# Computed formation energy, band gap and density for a set of crystals of space group R3m

Listed in this table are 6 crystals of space group R3m, together with their formation energy, band gap and density. All values were calculated with revPBE using GPAW 26.7.0.

```
crystal   formation energy (eV/atom)  band gap (eV)  density (g/cm³)
KNbO3                        -2.3867           2.80             4.33
MgGeSeS                      -0.6795           1.06             4.06
MgPbTeSe                     -0.6985           0.63             6.32
Ga2AsP                       -0.3797           0.62             4.42
CoAuSe2                       0.0771           0.00             7.73
FeAuSe2                       0.0166           0.00             6.82
```

Of the crystals in the table, CoAuSe2 has the highest density, at 7.73 g/cm³, and MgGeSeS the lowest, at 4.06 g/cm³. Crystals with a larger band gap tend, on the whole, to have a lower density. Compare KNbO3 and MgGeSeS: the band gap is larger for KNbO3 (2.80 eV against 1.06 eV), whereas the density of KNbO3 is higher (4.33 g/cm³ against 4.06 g/cm³). This does not follow the tendency.

revPBE usually gives volumes slightly larger than measured ones, and hence densities that are slightly too low.